**Calculated ionisation energy and minimum direct gap for films with (0001) faces**

The table lists 14 films with (0001) faces. For each, it gives the ionisation energy and minimum direct gap. All values were calculated with WC in GPAW 26.7.0. Before these calculations, the structures were relaxed. The method for that step was PBE.

```
crystal,crystal structure,film,ionisation energy (eV),minimum direct gap (eV)
Tl6TeO6(0001),R-3,11.2 Å,4.3,1.7
SiO2(0001),–,"9 Å, O at the surface",8.4,3.7
Rh2O3(0001),R-3c,7.0 Å,4.9,0.3
SnO2(0001),P3_221,10.6 Å,7.5,1.7
AlGaO3(0001),R-3,13.4 Å,6.7,3.5
Rb2KBi(0001),–,"12 Å, K at the surface",2.4,0.3
CsRb2Bi(0001),–,"12 Å, Cs at the surface",1.9,0.3
Si5S2O8(0001),–,"9 Å, S at the surface",7.1,2.8
Si3N4(0001),P6_3/m,7.3 Å,5.8,1.9
GeO2(0001),P3_221,9.6 Å,8.2,3.5
Si5Se2O8(0001),–,"9 Å, Se at the surface",6.4,2.4
Si(0001),P6_3/mmc,"12.7 Å, H-capped",4.5,1.2
SrCd2P2(0001),P-3m1,22.0 Å,4.3,0.6
Ge3N4(0001),P6_3/m,7.8 Å,6.0,0.7
```

Compare the minimum direct gap with the ionisation energy. Crystals with a larger minimum direct gap mostly have a higher ionisation energy too. This is a tendency, not a rule. Not every pair fits. Tl6TeO6(0001) has the larger minimum direct gap, 1.7 eV compared with 0.3 eV for Rh2O3(0001). Its ionisation energy, 4.3 eV, is lower than the 4.9 eV of Rh2O3(0001). A further exception follows. For Si5Se2O8(0001), the minimum direct gap is 2.4 eV. For SnO2(0001), it is 1.7 eV. So Si5Se2O8(0001) has the larger minimum direct gap. But the ionisation energy of Si5Se2O8(0001) is lower, at 6.4 eV against 7.5 eV for SnO2(0001). Group the crystals by whether they contain oxygen. The 8 that do average 2.5 eV in minimum direct gap. The others average 0.8 eV.